Calculated formation energy and lattice parameter a of crystals of space group P2/m that contain sulfur

The table below lists the formation energy and lattice parameter a of 14 crystals of space group P2/m that contain sulfur, as calculated with PET-MAD-S 1.6+D3(BJ) in UPET. It should be kept in mind that the mean atomic mass depends only on the formula and is not a computed result.

| crystal | formation energy (eV/atom) | mean atomic mass (u) | a (Å) |
|---|---|---|---|
| ZrHf3S8 | -1.900 | 74 | 8.6129 |
| ZrHf3Sn4S16 | -1.214 | 67 | 7.3042 |
| BiSbTeS2 | -0.282 | 104 | 7.0971 |
| ScAg2SbS4 | -0.877 | 64 | 6.6194 |
| ScAg2AsS4 | -0.824 | 58 | 6.5057 |
| HfSnS4 | -1.215 | 71 | 5.9084 |
| ZrSnS4 | -1.212 | 56 | 5.8918 |
| ZrHfS4 | -1.899 | 66 | 5.8276 |
| Hf3TiS8 | -1.820 | 70 | 5.8134 |
| HfTiS4 | -1.741 | 59 | 5.7575 |
| ZrPtS4 | -1.109 | 69 | 5.7381 |
| HfPtS4 | -1.119 | 84 | 5.7018 |
| Mo2Se3S | -0.830 | 77 | 5.6572 |
| Mo2SeS3 | -0.991 | 61 | 5.5360 |

The lattice parameter a and the formation energy appear to vary independently of each other in this set. At one end of the range lies BiSbTeS2, whose formation energy of -0.282 eV/atom is the highest in the table. At the other end lies ZrHf3S8, with -1.900 eV/atom.